Here we consider 16 crystals that contain aluminium and report their density and maximum zone-centre phonon frequency without LO shift, which were calculated at the PET-OMAD-S+D3(BJ) level with UPET. The mean atomic mass listed in the table follows from the formula alone and was not computed.

| crystal | structure | mean atomic mass (u) | density (g/cm³) | max. phonon at Γ, no LO shift (cm⁻¹) |
|---|---|---|---|---|
| Al5InP6 | Cm | 36 | 2.92 | 452.9 |
| Al2SeS | R3m | 41 | 3.14 | 481.0 |
| Na2Al2Se3S | P3m1 | 46 | 3.27 | 616.5 |
| Al4TeSeS2 | P3m1 | 47 | 3.42 | 468.7 |
| Al4Se3S | P3m1 | 47 | 3.47 | 472.3 |
| Al2O3 | C2/m | 20 | 3.65 | 825.0 |
| Al4Te2SeS | P3m1 | 59 | 3.89 | 450.1 |
| AlGaInP3 | P3m1 | 51 | 3.95 | 443.3 |
| Al2Ga3As2P3 | R3m | 51 | 4.07 | 456.4 |
| BaAlSiH | P3m1 | 48 | 4.12 | 1227.9 |
| AlCuSi2N4 | I-4 | 25 | 4.36 | 884.6 |
| AlGa2As3 | Imm2 | 65 | 4.90 | 361.7 |
| AlGa2As3 | P3m1 | 65 | 4.90 | 369.3 |
| Y2Sc4AlN7 | I4mm | 34 | 4.95 | 790.2 |
| InAlSb2 | P3m1 | 96 | 5.23 | 307.9 |
| Y2Al3GaN6 | P3m1 | 34 | 5.60 | 715.8 |

A higher maximum zone-centre phonon frequency without LO shift generally goes along with a lower mean atomic mass in this set. Among the departures from this tendency is BaAlSiH. Its maximum zone-centre phonon frequency without LO shift of 1227.9 cm⁻¹ exceeds the 452.9 cm⁻¹ of Al5InP6, whereas its mean atomic mass (48 u) is higher than the 36 u found for Al5InP6. Averaged over the 3 crystals that contain nitrogen, the maximum zone-centre phonon frequency without LO shift is 796.9 cm⁻¹, while the remaining crystals average 533.3 cm⁻¹.